Calculated mean nearest-neighbour distance and surface energy, films with (010) faces that contain oxygen

This data set holds 11 films with (010) faces that contain oxygen with their mean nearest-neighbour distance and surface energy, all calculated with MACE-MPA-0+D3(BJ) using MACE.

<table>
<tr><th>crystal</th><th>crystal structure</th><th>film</th><th>mean nearest-neighbour distance (Å)</th><th>surface energy (J/m²)</th></tr>
<tr><td>GeSnO4(010)</td><td>Cmmm</td><td>6.6 Å</td><td>1.939</td><td>1.224</td></tr>
<tr><td>TiGeO4(010)</td><td>Cmmm</td><td>9.6 Å</td><td>1.884</td><td>1.322</td></tr>
<tr><td>RbKCu2O4(010)</td><td>Amm2</td><td>7.0 Å</td><td>2.046</td><td>0.420</td></tr>
<tr><td>HfO2(010)</td><td>P2_1/c</td><td>10.3 Å</td><td>2.032</td><td>2.810</td></tr>
<tr><td>Ta2O5(010)</td><td>Cmmm</td><td>13.1 Å</td><td>1.939</td><td>0.924</td></tr>
<tr><td>TaNbO5(010)</td><td>P2_1/m</td><td>7.7 Å</td><td>1.882</td><td>0.797</td></tr>
<tr><td>Mg3ZnO4(010)</td><td>C2/m</td><td>4.5 Å</td><td>2.048</td><td>2.403</td></tr>
<tr><td>ZnCdO2(010)</td><td>Pmc2_1</td><td>18.2 Å</td><td>2.031</td><td>1.008</td></tr>
<tr><td>Bi4PClO4(010)</td><td>C2/m</td><td>7.7 Å</td><td>2.294</td><td>0.699</td></tr>
<tr><td>YTaO4(010)</td><td>C2/c</td><td>5.5 Å</td><td>1.931</td><td>1.458</td></tr>
<tr><td>Na2SeO4(010)</td><td>Fddd</td><td>5.2 Å</td><td>1.874</td><td>0.539</td></tr>
</table>

No clear connection between the mean nearest-neighbour distance and the surface energy appeared in these data. Bi4PClO4(010) came out with the largest mean nearest-neighbour distance (2.294 Å), while Na2SeO4(010) had the smallest (1.874 Å).